My calculations with PBE+D3(BJ) in GPAW gave the change in volume per atom, substitution energy and distance to the site's neighbours of the 11 tin-doped crystals shown in the table.

<table>
<tr><th>crystal</th><th>crystal structure</th><th>defect</th><th>change in volume (%)</th><th>substitution energy (eV)</th><th>mean distance to neighbours (Å)</th></tr>
<tr><td>GaS</td><td>P6_3/mmc</td><td>Sn-doped, +1% biaxial strain in the (0001) plane, cell of 32 atoms</td><td>0.555</td><td>1.762</td><td>2.59</td></tr>
<tr><td>Ga3InSe4</td><td>P3m1</td><td>Sn-doped, cell of 32 atoms</td><td>-0.102</td><td>1.111</td><td>2.66</td></tr>
<tr><td>HfPtSe4</td><td>P-3m1</td><td>Sn-doped, cell of 24 atoms</td><td>3.266</td><td>-0.142</td><td>2.68</td></tr>
<tr><td>Al3Ga5Se8</td><td>P3m1</td><td>Sn-doped, cell of 48 atoms</td><td>0.463</td><td>1.685</td><td>2.70</td></tr>
<tr><td>GaInTeSe</td><td>P-6m2</td><td>Sn-doped, −0.5% biaxial strain in the (0001) plane, cell of 32 atoms</td><td>0.601</td><td>0.984</td><td>2.73</td></tr>
<tr><td>Ga4Te2SeS</td><td>P3m1</td><td>Sn-doped, cell of 32 atoms</td><td>1.181</td><td>1.062</td><td>2.76</td></tr>
<tr><td>InSe</td><td>P6_3/mmc</td><td>Sn-doped, cell of 32 atoms</td><td>0.619</td><td>1.048</td><td>2.77</td></tr>
<tr><td>Ga3InTe4</td><td>P3m1</td><td>Sn-doped, cell of 32 atoms</td><td>-0.001</td><td>0.698</td><td>2.83</td></tr>
<tr><td>Bi4Se3</td><td>R-3m</td><td>Sn-doped, cell of 28 atoms</td><td>-0.500</td><td>-0.172</td><td>2.98</td></tr>
<tr><td>Bi2Sb2Te5Se</td><td>Cm</td><td>Sn-doped, cell of 30 atoms</td><td>-0.975</td><td>0.056</td><td>3.10</td></tr>
<tr><td>BiTe</td><td>P-3m1</td><td>Sn-doped, cell of 36 atoms</td><td>-0.326</td><td>-0.019</td><td>3.13</td></tr>
</table>

In general I found that a higher substitution energy goes together with a smaller distance to the site's neighbours, but not in every case. An example that breaks the pattern is Sn-doped InSe compared with Sn-doped HfPtSe4. Its substitution energy (1.048 eV) is higher than that of Sn-doped HfPtSe4 (-0.142 eV), and still its distance to the site's neighbours (2.77 Å) is larger than the 2.68 Å of Sn-doped HfPtSe4. I found the highest substitution energy for Sn-doped GaS, at 1.762 eV, while the lowest belongs to Sn-doped Bi4Se3, at -0.172 eV.